Computed minimum direct gap and effective electron mass across single layers

This entry collects 6 single layers. For each one, the minimum direct gap and effective electron mass were calculated with TPSS, and the runs were done in VASP 6.6.1.

| crystal | minimum direct gap (eV) | electron mass (mₑ) |
|---|---|---|
| Ge2Bi2Se5 | 0.85 | 0.12 |
| BiSbSe3 | 1.12 | 0.12 |
| BiSbTe3 | 1.15 | 0.10 |
| PH6CF | 4.51 | 0.92 |
| GePH6F | 4.62 | 0.62 |
| SiPH6F | 5.26 | 1.21 |

Of all entries, SiPH6F has the largest minimum direct gap (5.26 eV) and Ge2Bi2Se5 has the smallest minimum direct gap (0.85 eV). Crystals with a larger minimum direct gap tend to have a larger effective electron mass as well, though the trend has exceptions.

There are exceptions, BiSbTe3 among them. Its minimum direct gap (1.15 eV) is larger than that of Ge2Bi2Se5 (0.85 eV), while its effective electron mass (0.10 mₑ) is smaller than that of Ge2Bi2Se5 (0.12 mₑ). A mean minimum direct gap of 4.80 eV is found for the 3 crystals that contain fluorine, against 1.04 eV for the remaining ones.